### Table of density of states near the Fermi level and density for crystals that contain gallium

Calculated values of density of states near the Fermi level and density are tabulated for 9 crystals that contain gallium. The method is AM05 and the program SIESTA.

| crystal | DOS within 0.2 eV of the Fermi level (states/eV per atom) | density (g/cm³) |
|---|---|---|
| Ga2TeS (P4/mmm) | 0.35 | 5.74 |
| CaGa2 (R-3m) | 0.46 | 4.16 |
| Ga5AsN4 (I-4m2) | 0.09 | 5.92 |
| LaGa3Pt (I4mm) | 0.45 | 9.16 |
| BaGa3Pt (I4mm) | 0.47 | 8.38 |
| GaInAsN (R3m) | 0.09 | 5.88 |
| Ga4SbAs2P3 (R3m) | 0.23 | 4.52 |
| GaCu3N (Pm-3m) | 0.36 | 7.52 |
| GaAuTeSe (R3m) | 0.18 | 6.95 |

Crystals that contain arsenic (3 of them) have an average density of states near the Fermi level of 0.14 states/eV per atom, and the others one of 0.38 states/eV per atom. No clear link between the density of states near the Fermi level and the density can be seen here.